Calculated values of gap between filled and empty levels, maximum atomic spin moment and substitution energy are given for 6 silicon-doped crystals. All calculations were carried out in VASP at the PBE level.

```
crystal   crystal structure                             defect  gap between filled and empty levels (eV)  max. spin moment of an atom (μB)  substitution energy (eV)
Mg3BN3             P6_3/mmc         Si-doped, cell of 56 atoms                                       0.1                               0.1                       2.7
BP                        –  Si-doped, sheet, cell of 32 atoms                                       0.2                               0.1                       1.7
BAs                       –  Si-doped, sheet, cell of 32 atoms                                       0.3                               0.1                       0.9
Ca2HN                 P-3m1         Si-doped, cell of 36 atoms                                       0.0                               0.2                       4.4
Sc2InN3              I4/mmm         Si-doped, cell of 30 atoms                                       0.0                               0.2                       5.1
Mg2As2O7               C2/m         Si-doped, cell of 33 atoms                                       0.2                               0.3                      -2.8
```

When the crystals are compared in pairs, the one with the larger gap between filled and empty levels usually has the lower substitution energy. Compare Si-doped BAs and Si-doped Mg2As2O7: the gap between filled and empty levels is larger for Si-doped BAs (0.3 eV against 0.2 eV), whereas the substitution energy of Si-doped BAs is higher (0.9 eV against -2.8 eV). This does not follow the tendency.

The defects are neutral, and their energies refer to atoms exchanged with the pure elements.